Data: density and longitudinal speed of sound of crystals that contain silicon

The table lists density and longitudinal speed of sound for 17 crystals that contain silicon, calculated with PET-OMAD-S in UPET 0.3.1.

<table>
<tr><th>crystal</th><th>density (g/cm³)</th><th>longitudinal speed of sound (km/s)</th></tr>
<tr><td>SiGe5N8 (I-4)</td><td>5.43</td><td>7.859</td></tr>
<tr><td>CoSi (P2_13)</td><td>6.86</td><td>7.503</td></tr>
<tr><td>Si7Ge2C (Cm)</td><td>3.26</td><td>7.273</td></tr>
<tr><td>TiNbSi3Ge (C2)</td><td>5.68</td><td>7.160</td></tr>
<tr><td>TiRu2Si (P4/mmm)</td><td>8.83</td><td>6.937</td></tr>
<tr><td>Co2RuSi3 (P4/mmm)</td><td>7.59</td><td>6.855</td></tr>
<tr><td>Ti3VSi2Ge2 (Pm)</td><td>5.62</td><td>6.723</td></tr>
<tr><td>TaSiC2 (R3m)</td><td>7.93</td><td>6.384</td></tr>
<tr><td>HfNb3Si4 (Pm)</td><td>7.62</td><td>6.224</td></tr>
<tr><td>ZrHfTi2Si3Ge (Pm)</td><td>6.74</td><td>6.139</td></tr>
<tr><td>CaSi2 (CdI2 type)</td><td>2.58</td><td>6.013</td></tr>
<tr><td>Sc3GaSi (Pm-3m)</td><td>3.26</td><td>5.868</td></tr>
<tr><td>Si3Ge11 (Cm)</td><td>4.74</td><td>5.144</td></tr>
<tr><td>Si5Ge7P16 (P1)</td><td>3.40</td><td>5.087</td></tr>
<tr><td>Ir3Si2 (P-3m1)</td><td>14.99</td><td>4.972</td></tr>
<tr><td>Ag2SiO3 (Cmcm)</td><td>5.69</td><td>4.360</td></tr>
<tr><td>ZnHgSiS4 (I-4)</td><td>4.76</td><td>3.873</td></tr>
</table>

Longitudinal speed of sound and density show no clear relation in this table. Ir3Si2 has the highest density in the table (14.99 g/cm³), CaSi2 the lowest (2.58 g/cm³).